Using VASP 6.6.1 with PBEsol, the elastic constant C12, elastic constant C44 and minimum optical phonon frequency were calculated for 6 crystals that contain oxygen, and the table below gives the values.

| crystal | structure | C12 (GPa) | C44 (GPa) | min. optical phonon at Γ (cm⁻¹) |
|---|---|---|---|---|
| ScAgO2 | R-3m | 69.1 | 12 | 96.27 |
| ZnSnBi2O6 | R3 | 126.1 | 31 | 85.87 |
| GaInCu2O4 | R-3m | 86.6 | 22 | 41.26 |
| TiO2 | Fd-3m | 78.1 | 99 | 17.38 |
| Lu2GaInO6 | P-6m2 | 140.4 | 82 | −73.50 |
| Sr3NiO4 | Pm-3m | 57.5 | 48 | −296.18 |

ScAgO2 has the highest minimum optical phonon frequency in the table, 96.27 cm⁻¹, and Sr3NiO4 the lowest minimum optical phonon frequency, −296.18 cm⁻¹. Where the elastic constant C44 is higher, the minimum optical phonon frequency is mostly lower. TiO2 and Sr3NiO4 run against this tendency: the elastic constant C44 of TiO2 is higher (99 GPa against 48 GPa), yet its minimum optical phonon frequency is higher (17.38 cm⁻¹ against −296.18 cm⁻¹). Imaginary phonon frequencies appear in the table with a negative sign. Their presence indicates that the structure, as given, is not a stable form.